# Table of lattice parameter b and lattice parameter a for crystals of space group Immm that contain selenium

This table gives lattice parameter b and lattice parameter a for 8 crystals of space group Immm that contain selenium. They were computed in UPET 0.3.1 at the PET-MAD-S 1.6 level.

| crystal | b (Å) | a (Å) |
|---|---|---|
| Sn5Se4S | 5.99 | 4.2338 |
| Lu2Se3 | 5.56 | 3.9711 |
| Ge5Se4S | 5.60 | 3.9549 |
| Sn3Se2S | 5.97 | 4.2147 |
| NbPSe | 4.84 | 3.4579 |
| GaIn2Te2Se | 6.08 | 4.2073 |
| Y3SeS2 | 5.61 | 3.9521 |
| Pb5Se4S | 6.15 | 4.3401 |

The lattice parameter b and the lattice parameter a tend to rise together: a larger lattice parameter b usually goes with a larger lattice parameter a. Compare Y3SeS2 and Lu2Se3: the lattice parameter b is 5.61 Å for Y3SeS2 and 5.56 Å for Lu2Se3, while the lattice parameter a is 3.9521 Å and 3.9711 Å. So the crystal with the larger lattice parameter b here has the smaller lattice parameter a. Down one group, the lattice parameter a rises at each step: Ge5Se4S 3.9549 Å, Sn5Se4S 4.2338 Å, Pb5Se4S 4.3401 Å. Splitting the table gives a mean lattice parameter a of 4.1391 Å for the 5 crystals that contain sulfur and 3.8788 Å for all others.